### Density of states near the Fermi level, degree of spin polarisation near the Fermi level and net spin moment per atom for a set of crystals that contain yttrium

SIESTA was used to compute the density of states near the Fermi level, degree of spin polarisation near the Fermi level and net spin moment per atom of 12 crystals that contain yttrium with PBE. The table collects the results. These calculations start from structures that were already relaxed with PBEsol. The mean atomic mass is simply worked out from the chemical formula, not from the calculations.

<table>
<tr><th>crystal</th><th>structure</th><th>DOS within 0.2 eV of the Fermi level (states/eV per atom)</th><th>degree of spin polarisation (%)</th><th>net moment per atom (μB)</th><th>mean atomic mass (u)</th></tr>
<tr><td>YTiAl2O6</td><td>R32</td><td>0.3</td><td>100</td><td>0.100</td><td>28.7</td></tr>
<tr><td>YVO3</td><td>Imma</td><td>0.5</td><td>100</td><td>0.400</td><td>37.6</td></tr>
<tr><td>La2YTiO6</td><td>P3m1</td><td>0.2</td><td>100</td><td>0.100</td><td>51.1</td></tr>
<tr><td>YCo5</td><td>P6/mmm</td><td>1.5</td><td>77</td><td>1.161</td><td>63.9</td></tr>
<tr><td>Y2MnCoO6</td><td>P-6m2</td><td>0.4</td><td>69</td><td>0.569</td><td>38.8</td></tr>
<tr><td>YFeO3</td><td>R-3c</td><td>0.6</td><td>65</td><td>0.583</td><td>38.5</td></tr>
<tr><td>LaYFe2O6</td><td>I-42m</td><td>0.5</td><td>61</td><td>0.606</td><td>43.5</td></tr>
<tr><td>YMnSi</td><td>P4/nmm</td><td>0.7</td><td>42</td><td>0.623</td><td>57.3</td></tr>
<tr><td>Y2MnFeO6</td><td>P-6m2</td><td>0.3</td><td>39</td><td>0.829</td><td>38.5</td></tr>
<tr><td>YMnS3</td><td>cubic perovskite</td><td>0.3</td><td>16</td><td>0.736</td><td>48.0</td></tr>
<tr><td>YFe5</td><td>P6/mmm</td><td>0.8</td><td>14</td><td>1.553</td><td>61.4</td></tr>
<tr><td>YGaFe3Bi</td><td>P-6m2</td><td>0.7</td><td>12</td><td>1.028</td><td>89.2</td></tr>
</table>

There is a clear trend. A higher degree of spin polarisation near the Fermi level tends to come with a smaller net spin moment per atom. A few crystals may break it. Not every crystal fits. YCo5 has a higher degree of spin polarisation near the Fermi level than YMnSi, 77 % against 42 %. Yet its net spin moment per atom is larger, 1.161 μB against 0.623 μB. Split the table in two. The 7 crystals that contain oxygen average 0.455 μB in net spin moment per atom, the rest 1.020 μB.